## Computed band gap and electron affinity across films with (111) faces

I run PBE calculations in GPAW 26.7.0 with local orbitals for 6 films with (111) faces, and the table shows the resulting band gap and electron affinity.

```
crystal       crystal structure                     film  band gap (eV)  electron affinity (eV)
Ca2ClF3(111)                  –  13 Å, Cl at the surface           5.45                     3.2
CdF2(111)              fluorite                   15.8 Å           2.98                     5.2
Ca2HF3(111)                   –   13 Å, H at the surface           4.66                     1.3
CaF2(111)                     –   13 Å, F at the surface           6.63                     1.4
Si(111)                 diamond         12.6 Å, H-capped           1.08                     3.6
Ca2BrF3(111)                  –  13 Å, Br at the surface           4.26                     3.3
```

The band gap ranges from 1.08 eV for Si(111) up to 6.63 eV for CaF2(111). I see a tendency for the band gap to be smaller in crystals whose electron affinity is larger. Compare Ca2ClF3(111) with Ca2HF3(111). The electron affinity is 3.2 eV for Ca2ClF3(111) and 1.3 eV for Ca2HF3(111). The band gap is 5.45 eV and 4.66 eV. So Ca2ClF3(111) has the larger electron affinity and yet the larger band gap.